We calculate the formation energy and maximum zone-centre phonon frequency without LO shift of 17 crystals of space group P4mm with PET-OMat-S, using UPET, and collect the results in the table below. We compute the mean atomic mass from the formula rather than from the simulations.

| crystal | formation energy (eV/atom) | mean atomic mass (u) | max. phonon at Γ, no LO shift (cm⁻¹) |
|---|---|---|---|
| TaIrRuGe | -0.3364 | 136.72 | 238.07 |
| SrCaMn2Bi4 | -0.2417 | 134.19 | 169.62 |
| SrHfSb2Se2 | -0.9158 | 111.26 | 174.67 |
| CoIr3Si2Ge2 | -0.2382 | 104.63 | 316.45 |
| ScTaGe2Te2 | -0.5216 | 104.39 | 244.02 |
| TiTaNb2 | 0.0489 | 103.66 | 207.87 |
| AlCuIrRu | -0.1871 | 95.95 | 312.45 |
| SrZrGa4Pd4 | -0.6099 | 88.34 | 274.13 |
| CaZrPd6B | -0.6641 | 86.74 | 523.02 |
| Zn2CdSbP | 0.0704 | 79.18 | 209.13 |
| Ti2Cu5AgMo2 | 0.0779 | 71.32 | 278.11 |
| Hf2VMoN4 | -1.2041 | 69.99 | 642.86 |
| Ti2CuAg | -0.0873 | 66.79 | 294.38 |
| TiCrRu2N2 | 0.1034 | 55.00 | 625.49 |
| TiNbCr2N2 | -0.9025 | 45.46 | 584.04 |
| Al2NiCu | -0.3253 | 44.05 | 353.60 |
| YScGa2N4 | -0.8821 | 41.17 | 733.67 |

The table shows a tendency for the maximum zone-centre phonon frequency without LO shift to decrease as the mean atomic mass increases. A comparison of CoIr3Si2Ge2 and Zn2CdSbP runs against this tendency. CoIr3Si2Ge2 has the higher mean atomic mass of the two (104.63 u against 79.18 u), while its maximum zone-centre phonon frequency without LO shift (316.45 cm⁻¹) is higher than that of Zn2CdSbP (209.13 cm⁻¹). Ti2Cu5AgMo2 and Hf2VMoN4 have nearly the same mean atomic mass (71.32 u and 69.99 u), but clearly different values of the maximum zone-centre phonon frequency without LO shift (278.11 cm⁻¹ and 642.86 cm⁻¹).